## Calculated volume per atom, density and formation energy of crystals of four elements

For 8 crystals of four elements, the volume per atom, density and formation energy were computed with PBE+D3(BJ) using VASP 6.6.1, and the results are given in the table.

| crystal | structure | volume per atom (Å³) | density (g/cm³) | formation energy (eV/atom) |
|---|---|---|---|---|
| NbWMo2Te8 | Pm | 24.43 | 8.44 | -0.2602 |
| TaWTe2S2 | P3m1 | 21.27 | 8.90 | -0.5740 |
| ZnCuAsCl | Cm | 20.24 | 4.91 | -0.1504 |
| MoSnSeS3 | Pm | 20.56 | 5.25 | -0.5210 |
| Ti2W2Se7S | Pm | 20.12 | 7.21 | -0.7985 |
| Pt3SnSe7S | Pm | 20.90 | 8.53 | -0.3780 |
| W3MoSe4S4 | P-6m2 | 18.55 | 8.14 | -0.7539 |
| SiGe2SnO8 | P1 | 17.10 | 3.40 | -1.8148 |

A higher density tends to go with a larger volume per atom, although the relation is not strict. The tendency does not hold for W3MoSe4S4 and ZnCuAsCl: W3MoSe4S4 has the higher density of the two, 8.14 g/cm³ against 4.91 g/cm³, but its volume per atom, 18.55 Å³, is smaller than that of ZnCuAsCl, 20.24 Å³. In terms of atoms, density is the mean atomic mass divided by the volume each atom occupies. Expressed in u and Å³, the quotient times 1.6605 is the density in g/cm³. Values of the volume per atom extend from 24.43 Å³ in the case of NbWMo2Te8 to 17.10 Å³ in the case of SiGe2SnO8.